Using r2SCAN in VASP 6.6.1, we computed the effective electron mass and effective hole mass of 11 crystals that contain lead. The table summarizes what came out. Note for newcomers: the mean atomic mass column comes from the chemical formula, not from the calculations. These results do not establish that each crystal can be made. Some of them exist only as calculated structures.

```
crystal        structure  electron mass (mₑ)  hole mass (mₑ)  mean atomic mass (u)
Pb4Se3S             Imma               0.159            0.14                 137.2
Pb5TeSe2S2         I-4m2               0.576            0.31                 138.6
GePb3Te4             R3m               0.185            0.55                 150.6
ZrHfPb2O6           Imm2               0.347            0.60                  78.0
BePb2SeS2           P3m1               0.595            0.63                  94.4
Hg2Pb3S5            C2/m               0.208            0.65                 118.3
HfAl2PbO6            R32               0.903            1.33                  53.6
Si4GeSn2PbO16         Cm               0.352            1.57                  36.9
WPb2O5              C2/m               1.006            2.01                  84.8
LaPb2BiO6            R-3               0.580            2.31                  85.8
Nb2SnPb3O9            Cm               0.955            2.64                  71.3
```

Sorting by effective hole mass and by effective electron mass gives broadly similar orders, since crystals with a larger effective hole mass tend to have a larger effective electron mass. When Hg2Pb3S5 and Pb5TeSe2S2 are compared, the tendency is reversed: Hg2Pb3S5 has the larger effective hole mass, 0.65 mₑ against 0.31 mₑ, yet its effective electron mass is smaller, 0.208 mₑ against 0.576 mₑ. Si4GeSn2PbO16 and BePb2SeS2 are a further exception. The effective hole mass is larger for Si4GeSn2PbO16 (1.57 mₑ) than for BePb2SeS2 (0.63 mₑ), but the effective electron mass does not follow, since 0.352 mₑ for Si4GeSn2PbO16 is smaller than 0.595 mₑ for BePb2SeS2. Averaged over the 6 crystals that contain oxygen, the effective electron mass is 0.691 mₑ, compared with 0.345 mₑ for the remaining crystals. The effective electron mass spans a range from 0.159 mₑ for Pb4Se3S up to 1.006 mₑ for WPb2O5.